### Crystals that contain barium, with density of states near the Fermi level and formation energy

The table lists density of states near the Fermi level and formation energy for 11 crystals that contain barium. All values were calculated with PBE in VASP.

```
crystal             DOS within 0.2 eV of the Fermi level (states/eV per atom)  formation energy (eV/atom)
K2Ba3Sr3 (R3m)                                                           1.41                       0.101
BaYO3 (Imma)                                                             1.39                      −2.750
Ba3CaN2O (P4/mmm)                                                        0.69                      −0.920
BaSrRu2O6 (Amm2)                                                         0.61                      −1.707
BaHfFe2O6 (R32)                                                          0.53                      −2.022
BaCaRu2O6 (P4/mmm)                                                       0.46                      −1.724
CsBaSb4 (Pm)                                                             0.30                      −0.509
Ba3CaP2O (P4/mmm)                                                        0.22                      −1.265
BaMgGe (P4/nmm)                                                          0.11                      −0.554
BaAlCuH6 (F-43m)                                                         0.08                      −0.114
Ba2TiPbO6 (P4/mmm)                                                       0.04                      −2.346
```

In this table, the formation energy does not follow the density of states near the Fermi level in any clear way. The density of states near the Fermi level of K2Ba3Sr3 (1.41 states/eV per atom) is close to that of BaYO3 (1.39 states/eV per atom). Their formation energy, however, is 0.101 eV/atom and −2.750 eV/atom respectively. Of all entries, K2Ba3Sr3 has the highest density of states near the Fermi level (1.41 states/eV per atom) and Ba2TiPbO6 the lowest (0.04 states/eV per atom).